**Crystals of three elements: refractive index and longitudinal speed of sound**

We report the refractive index and longitudinal speed of sound of 10 crystals of three elements, calculated at the r2SCAN level with the unnamed code.

```
crystal	long-wavelength refractive index	longitudinal speed of sound (km/s)
Si5GeN8 (I-4)	2.1	10.939
Si2PbN4 (I-42d)	2.6	6.901
AlGa2P3 (I-4m2)	2.9	6.795
Ga2AsP (P-4m2)	3.2	5.622
SrTiO3 (I4/mcm)	2.4	7.936
AgGaS2 (P3m1)	2.9	4.559
Al2AsP (P3m1)	2.8	6.888
CuScO2 (P6_3/mmc)	2.3	6.854
Al4As3P (Amm2)	2.8	6.463
HfTiO4 (I4_1md)	2.4	7.282
```

Where the refractive index is higher, the longitudinal speed of sound is usually lower. An exception is Si2PbN4, whose refractive index of 2.6 exceeds that of CuScO2 (2.3), yet whose longitudinal speed of sound (6.901 km/s) is higher than that of CuScO2 (6.854 km/s).